Calculated values of the bulk modulus, maximum zone-centre phonon frequency without LO shift and Young's modulus are reported here for 7 crystals of space group Pm that contain oxygen. All calculations were carried out in MACE at the MACE-MPA-0 level.

| crystal | bulk modulus (GPa) | max. phonon at Γ, no LO shift (cm⁻¹) | Young's modulus (GPa) |
|---|---|---|---|
| Y2Tl2S3O | 30.7 | 415.95 | 41.9 |
| MnZn2CdO4 | 113.9 | 487.93 | 80.7 |
| Mg3CdCu4O8 | 105.0 | 516.15 | 67.4 |
| Mg3Hg5O8 | 86.1 | 529.82 | 53.4 |
| La2LuScO6 | 85.2 | 569.03 | 104.0 |
| Li4Hg2SiGeO8 | 72.1 | 804.45 | 90.0 |
| WGeO5 | 109.9 | 863.31 | 170.1 |

The maximum zone-centre phonon frequency without LO shift ranges from 415.95 cm⁻¹ for Y2Tl2S3O to 863.31 cm⁻¹ for WGeO5. Crystals with a higher maximum zone-centre phonon frequency without LO shift tend to have a higher Young's modulus as well. An exception is found in Mg3Hg5O8 and MnZn2CdO4: the maximum zone-centre phonon frequency without LO shift of Mg3Hg5O8 is higher (529.82 cm⁻¹ against 487.93 cm⁻¹), yet its Young's modulus is lower (53.4 GPa against 80.7 GPa).